Table: band gaps of crystals that contain lead

The table below lists the band gaps of 11 crystals that contain lead, calculated with PBEsol in CP2K 2026.2. The geometries come from an earlier relaxation with r2SCAN. Unlike the other columns, the mean atomic mass was not calculated. It is fixed by the formula of each crystal.

```
crystal      structure  band gap (eV)  mean atomic mass (u)
PbTiO3          P2_1/m           2.86                  60.6
ZrTiPb2O6       P4/mmm           1.52                  64.9
Ba2SnPbO6         I4/m           0.29                  69.7
BaZrHfPbO6         I-4           3.30                  71.0
SrHf2PbO6       P4/mmm           3.27                  74.8
VPb2O4          I4/mmm           0.00                  75.6
SiSnPb            P3m1           0.00                 118.0
InPbAsSe           R3m           0.19                 119.0
Zr10AlGaPb6      P-31m           0.00                 125.1
SnPb2Se3         P-3m1           0.00                 128.3
CuPbTe2         P4/nmm           0.00                 131.5
```

Although the mean atomic mass of SrHf2PbO6 (74.8 u) is almost equal to that of VPb2O4 (75.6 u), their band gaps differ clearly, at 3.27 eV and 0.00 eV. Crystals with a higher mean atomic mass tend to have a smaller band gap, although the trend is not perfect. Compare BaZrHfPbO6 with PbTiO3: BaZrHfPbO6 has the higher mean atomic mass (71.0 u against 60.6 u) but the larger band gap (3.30 eV against 2.86 eV). For the 6 crystals that contain oxygen, the mean band gap comes to 1.87 eV. For all other crystals it is 0.04 eV.